**Table: Fermi velocity and density of states near the Fermi level, crystals of space group P4/mmm**

Calculated Fermi velocity and density of states near the Fermi level for 12 crystals of space group P4/mmm (WC, FLEUR MaX-R8.1). These calculations use geometries relaxed earlier with r2SCAN. Unlike the other columns, the mean atomic mass follows from the formula alone.

| crystal | mean atomic mass (u) | mean Fermi velocity (×10⁵ m/s) | DOS within 0.2 eV of the Fermi level (states/eV per atom) |
|---|---|---|---|
| Mn2CoNi | 56.9 | 2.47 | 0.823 |
| Ti2InW | 98.6 | 3.31 | 0.669 |
| Ga2SbP | 73.0 | 8.12 | 0.543 |
| TiMoCN | 42.5 | 5.95 | 0.527 |
| TiVCN | 31.2 | 4.77 | 0.525 |
| Ta3Ru | 161.0 | 5.16 | 0.459 |
| TiNbCN | 41.7 | 7.09 | 0.388 |
| TiTaCN | 63.7 | 7.50 | 0.371 |
| Hg2Pt | 198.8 | 9.03 | 0.340 |
| HfNbC2 | 73.9 | 7.00 | 0.304 |
| CaCuO2 | 33.9 | 6.61 | 0.179 |
| LiZnH2 | 18.6 | 9.20 | 0.155 |

On the whole, crystals with a higher Fermi velocity have a lower density of states near the Fermi level, though not without exception. Compare Ga2SbP with CaCuO2: Ga2SbP has the higher Fermi velocity (8.12 ×10⁵ m/s against 6.61 ×10⁵ m/s) but the higher density of states near the Fermi level (0.543 states/eV per atom against 0.179 states/eV per atom).

TiTaCN and HfNbC2 also go against the trend. TiTaCN has the higher Fermi velocity (7.50 ×10⁵ m/s against 7.00 ×10⁵ m/s), yet its density of states near the Fermi level is higher (0.371 states/eV per atom against 0.304 states/eV per atom). Of all entries, LiZnH2 shows the highest Fermi velocity (9.20 ×10⁵ m/s) and Mn2CoNi the lowest (2.47 ×10⁵ m/s). Replacing one element by the next one down its group raises the Fermi velocity each time: TiVCN 4.77 ×10⁵ m/s, TiNbCN 7.09 ×10⁵ m/s, TiTaCN 7.50 ×10⁵ m/s.